This table collects calculated volume per atom, net spin moment per atom and lattice parameter b for 9 crystals of space group Pmmm that contain gold, obtained with PBE in VASP. Unlike the other columns, the mean atomic mass is not calculated but taken from the formula.

| crystal | volume per atom (Å³) | mean atomic mass (u) | net moment per atom (μB) | b (Å) |
|---|---|---|---|---|
| Fe4Co2AgAu | 13.27 | 80.76 | 1.8 | 3.475 |
| Fe2CoAu | 13.26 | 91.90 | 1.8 | 3.499 |
| Fe2Co3Au3 | 13.88 | 109.92 | 1.4 | 3.831 |
| Mn2AuPd | 15.24 | 103.32 | 0.0 | 3.912 |
| ZnFe9Au2 | 13.21 | 80.16 | 2.0 | 4.729 |
| V8MnAlAu2 | 14.18 | 73.62 | 0.4 | 4.827 |
| V8CrAlAu2 | 14.10 | 73.37 | 0.0 | 4.834 |
| V7GaFe2Au2 | 13.80 | 77.66 | 0.1 | 4.847 |
| V9AlAu2 | 14.24 | 73.28 | 0.2 | 4.854 |

For the 5 crystals that contain iron, the mean net spin moment per atom is 1.4 μB, against 0.2 μB for the rest. As a tendency, the net spin moment per atom and the volume per atom move in opposite directions. The tendency does not hold for V8MnAlAu2 and V7GaFe2Au2. Although V8MnAlAu2 has a larger net spin moment per atom, 0.4 μB against 0.1 μB, its volume per atom of 14.18 Å³ is larger than the 13.80 Å³ of V7GaFe2Au2. Whether all of these crystals can be made is not shown by the calculations. Some exist only on paper.